# Calculated Fermi velocity and density of states near the Fermi level of crystals of two elements

This table holds calculated Fermi velocity and density of states near the Fermi level for 18 crystals of two elements. The calculations used SCAN and were run in GPAW 26.7.0. Relaxation of the structures was done earlier with PBE, not with the method used here. Mean atomic mass comes from the chemical formula, not from the calculations.

| crystal | structure | mean Fermi velocity (×10⁵ m/s) | DOS within 0.2 eV of the Fermi level (states/eV per atom) | mean atomic mass (u) |
|---|---|---|---|---|
| Cr2Al | I4/mmm | 3.079 | 0.8 | 43.66 |
| ScS | rock salt | 7.446 | 0.5 | 38.51 |
| LuMg | CsCl type | 4.162 | 1.0 | 99.64 |
| ScSe | rock salt | 6.594 | 0.6 | 61.96 |
| Al3Co | P4/mmm | 6.449 | 0.4 | 34.97 |
| LuAg | CsCl type | 6.957 | 0.5 | 141.42 |
| GaSb | I-4m2 | 12.312 | 0.4 | 95.74 |
| W2Ge | I4/mmm | 4.557 | 0.8 | 146.77 |
| TiMo | Cmmm | 4.493 | 1.1 | 71.91 |
| ScGe | Cmcm | 4.834 | 0.5 | 58.79 |
| YTe | WC type | 2.820 | 1.3 | 108.25 |
| GaSb | Immm | 12.690 | 0.4 | 95.74 |
| MgPd3 | Cu3Au type | 3.317 | 0.9 | 85.89 |
| NiSi2 | fluorite | 6.920 | 0.3 | 38.29 |
| HfGe | P-3m1 | 4.525 | 0.6 | 125.56 |
| LiAg | I4_1/amd | 9.047 | 0.3 | 57.41 |
| LuAu | CsCl type | 8.061 | 0.4 | 185.97 |
| GePb | P-3m1 | 7.446 | 0.5 | 139.91 |

A higher density of states near the Fermi level tends to go with a lower Fermi velocity. This is a tendency, not a strict rule. An exception: ScS has a higher density of states near the Fermi level than Al3Co (0.5 states/eV per atom against 0.4 states/eV per atom), yet its Fermi velocity of 7.446 ×10⁵ m/s is higher than the 6.449 ×10⁵ m/s of Al3Co. Of all crystals listed, GaSb (Immm) has the highest Fermi velocity (12.690 ×10⁵ m/s) and YTe the lowest (2.820 ×10⁵ m/s).